# Table of surface energy, work function and density of states near the Fermi level for films that contain aluminium

This table covers 10 films that contain aluminium. It gives their surface energy, work function and density of states near the Fermi level, calculated with PBEsol. The program was SIESTA 5.4.2.

```
crystal,crystal structure,film,surface energy (J/m²),work function (eV),DOS within 0.2 eV of the Fermi level (states/eV per atom)
Al4CuPt(101),P4/mmm,6.7 Å,1.413,4.07,0.3
Al2Pt(110),antifluorite,8.3 Å,1.609,4.35,0.4
AlNiCu2(110),F-43m,10.1 Å,2.062,4.81,0.5
AlNi(110),CsCl type,6.1 Å,1.973,4.66,0.5
Al3Rh(11-20),P-6m2,8.7 Å,1.692,4.02,0.5
Al3Ni2(10-11),R-3m,4.7 Å,1.864,4.15,0.6
AlCo(110),CsCl type,10.0 Å,2.532,4.78,0.6
Al2CoAg(110),P4/mmm,4.0 Å,1.821,4.38,0.7
AlRu(110),CsCl type,10.5 Å,2.684,4.66,1.0
Sc3Al(111),Cu3Au type,10.1 Å,1.487,3.25,1.5
```

As a rule, the work function is larger where the surface energy is higher. The rule is not strict. Not every pair fits. For AlRu(110) the surface energy is 2.684 J/m² and the work function is 4.66 eV. For AlNiCu2(110) they are 2.062 J/m² and 4.81 eV. The work function of AlRu(110) is smaller, although its surface energy is higher.